We use the unnamed code with PBEsol to calculate the elastic constant C33, Debye temperature, elastic constant C12 and maximum zone-centre phonon frequency without LO shift of 16 crystals of four elements. The table shows the results.

| crystal | structure | C33 (GPa) | elastic Debye temperature (K) | C12 (GPa) | max. phonon at Γ, no LO shift (cm⁻¹) |
|---|---|---|---|---|---|
| Cs4HfGeCl12 | R-3m | 20.50 | 136 | 7 | 321.8 |
| ZnCd4Te3Se2 | R3m | 79.12 | 178 | 35 | 215.0 |
| GaAuSnS4 | I-4 | 58.39 | 201 | 23 | 345.7 |
| ZnInAsSe | R3m | 105.71 | 247 | 40 | 230.4 |
| AlGaIn2S6 | R3 | 136.79 | 334 | 78 | 360.7 |
| TaAlCoCu | P4mm | 257.70 | 406 | 153 | 326.4 |
| Ti4Al3CoCu8 | P4/mmm | 177.20 | 415 | 118 | 285.0 |
| BaNaZr2O6 | P4/mmm | 319.73 | 507 | 134 | 745.3 |
| Be2AlCuS4 | I-42m | 146.04 | 525 | 69 | 568.6 |
| Li6BrClO2 | P4/mmm | 95.52 | 559 | 34 | 561.8 |
| NbVCS | R3m | 339.30 | 590 | 99 | 676.0 |
| KSrNb2O6 | P4/mmm | 401.58 | 637 | 157 | 759.9 |
| ZrHfAlN3 | I4mm | 506.04 | 696 | 143 | 650.4 |
| ZnBeGe2N4 | I-4 | 300.28 | 697 | 136 | 745.9 |
| Li2NbVO6 | R-3 | 291.87 | 754 | 57 | 865.4 |
| TiAlCN | R3m | 517.60 | 951 | 131 | 734.8 |

Crystals with a higher elastic constant C12 tend to have a higher elastic constant C33 as well. Compared with NbVCS, TaAlCoCu goes against the trend. It has a higher elastic constant C12, 153 GPa instead of 99 GPa, and still its elastic constant C33 of 257.70 GPa is lower than the 339.30 GPa of NbVCS. Of all the crystals here, KSrNb2O6 shows the highest elastic constant C12, at 157 GPa, while Cs4HfGeCl12 shows the lowest elastic constant C12, at 7 GPa.